Ionisation energy and band gap of films with (010) faces

The ionisation energy and band gap were calculated for 6 films with (010) faces. The method is MS2. The program is VASP. Relaxation of the structures was done earlier, with PBEsol.

```
crystal,crystal structure,film,ionisation energy (eV),band gap (eV)
Al2GaIn3As3P3(010),Cm,6.1 Å,5.38,0.628
B4PN3(010),Cm,5.4 Å,5.86,3.029
Li2MnO2F(010),Cc,13.1 Å,4.05,0.621
ScInCu2O4(010),C2/m,8.1 Å,4.21,0.761
ZrHfO4(010),P2_1/m,6.9 Å,6.98,4.636
SnS(010),Pnma,10.0 Å,5.04,0.801
```

The ionisation energy is highest for ZrHfO4(010) (6.98 eV) and lowest for Li2MnO2F(010) (4.05 eV). Crystals with a larger band gap mostly have a higher ionisation energy. The tendency does not hold for ScInCu2O4(010) and Al2GaIn3As3P3(010). The band gap of ScInCu2O4(010) is larger (0.761 eV, against 0.628 eV for Al2GaIn3As3P3(010)). Its ionisation energy is lower (4.21 eV, against 5.38 eV). The band gap of Al2GaIn3As3P3(010) is 0.628 eV, that of Li2MnO2F(010) is 0.621 eV. These are almost equal. The ionisation energy, however, is 5.38 eV for Al2GaIn3As3P3(010) and 4.05 eV for Li2MnO2F(010).